### Films with (001) faces: ionisation energy, electron affinity and minimum direct gap

Let's start with the table. It has 6 films with (001) faces, and the ionisation energy, electron affinity and minimum direct gap for each come from calculations with LDA in GPAW. We took the structures as relaxed with HSE06 and then ran the calculations on them.

| crystal | crystal structure | film | ionisation energy (eV) | electron affinity (eV) | minimum direct gap (eV) |
|---|---|---|---|---|---|
| Li9BiSb2(001) | Immm | 13.9 Å | 3.9 | 3.070 | 0.85 |
| AlSiP3(001) | Pnma | 6.1 Å | 5.3 | 4.219 | 1.31 |
| Bi2SO2(001) | Pnnm | 7.6 Å | 5.0 | 3.447 | 1.63 |
| Ba2SrS3(001) | Immm | 13.2 Å | 4.0 | 2.118 | 1.94 |
| NbGaO4(001) | P2/c | 12.4 Å | 7.2 | 4.505 | 2.66 |
| ZnMoO4(001) | P2/c | 4.9 Å | 8.1 | 5.088 | 3.06 |

For minimum direct gap, the two ends are ZnMoO4(001) at 3.06 eV and Li9BiSb2(001) at 0.85 eV. There's a tendency here. Where the ionisation energy is higher, the minimum direct gap is usually larger as well. Not every crystal fits, though. AlSiP3(001) has an ionisation energy of 5.3 eV against 4.0 eV for Ba2SrS3(001), but its minimum direct gap, at 1.31 eV, is smaller than the 1.94 eV of Ba2SrS3(001). Averaged over the 3 crystals that contain oxygen, the minimum direct gap is 2.45 eV, while the others come to 1.37 eV.